# Results for films with (11-20) faces: surface energy and minimum direct gap

Here I collect 11 films with (11-20) faces together with their surface energy and minimum direct gap. All values come from my own PBE calculations in VASP.

| crystal | crystal structure | film | surface energy (J/m²) | minimum direct gap (eV) |
|---|---|---|---|---|
| Mg3ZnO4(11-20) | R-3m | 6.0 Å | 1.871 | 1.405 |
| Al3As2P(11-20) | P3m1 | 8.0 Å | 0.738 | 1.423 |
| Al2In3As2P3(11-20) | R3m | 6.2 Å | 0.620 | 0.715 |
| Al4GaSbAs4(11-20) | R3m | 8.3 Å | 0.585 | 1.277 |
| LuYSe2F2(11-20) | R-3m | 4.0 Å | 0.381 | 2.845 |
| GeSn2Pb(11-20) | P3m1 | 4.6 Å | 0.355 | 0.155 |
| CdSiN2(11-20) | R3m | 6.3 Å | 0.346 | 0.739 |
| Ga2S3(11-20) | R-3c | 9.3 Å | 0.296 | 0.695 |
| Zn3TeSeS(11-20) | P3m1 | 6.1 Å | 0.264 | 1.913 |
| CaCdAsCl(11-20) | P-6m2 | 7.0 Å | 0.199 | 1.662 |
| Hg2TeSe(11-20) | R3m | 4.6 Å | 0.067 | 1.174 |

If there is a connection between surface energy and minimum direct gap in these crystals, the table does not show it clearly.